## Calculated effective electron mass and effective hole mass of crystals that contain gallium

For 14 crystals that contain gallium, we calculated the effective electron mass and effective hole mass using GLLB-SC as implemented in GPAW, and the results are collected here. All structures had been relaxed with PBEsol before these calculations. The mean atomic mass comes from the formula alone and needs no calculation.

```
crystal             mean atomic mass (u)  electron mass (mₑ)  hole mass (mₑ)
GaInP2 (R3m)                       61.62               0.119            0.22
Ga3As2P (Pmm2)                     65.00               0.077            0.16
AlGaAsP (Pc)                       50.65               0.139            0.30
YGa4InN6 (P3m1)                    47.22               0.181            0.69
GaBP2 (P3m1)                       35.62               0.316            0.33
GaAs (wurtzite)                    72.32               0.049            0.13
AlGaCu2Se4 (I-4)                   67.46               0.124            0.31
AlGa2As3 (Imm2)                    65.20               0.078            0.17
GaIn3P4 (P-43m)                    67.26               0.097            0.21
GaAs (zinc blende)                 72.32               0.039            0.10
GaInN2 (Cm)                        53.14               0.104            0.37
Sc2GaN3 (P-3m1)                    33.61               0.452            0.79
GaP (zinc blende)                  50.35               0.316            0.24
AlGaAsP (Pmm2)                     50.65               0.333            0.26
```

Crystals with a larger effective hole mass tend to have a larger effective electron mass as well. Compare GaInN2 and GaP: the effective hole mass is larger for GaInN2 (0.37 mₑ against 0.24 mₑ), while the effective electron mass of GaInN2 is smaller (0.104 mₑ against 0.316 mₑ). In this set, the effective hole mass spans 0.10 mₑ (GaAs (zinc blende)) to 0.79 mₑ (Sc2GaN3). On average, the effective hole mass is 0.62 mₑ for the 3 crystals that contain nitrogen and 0.22 mₑ for the others.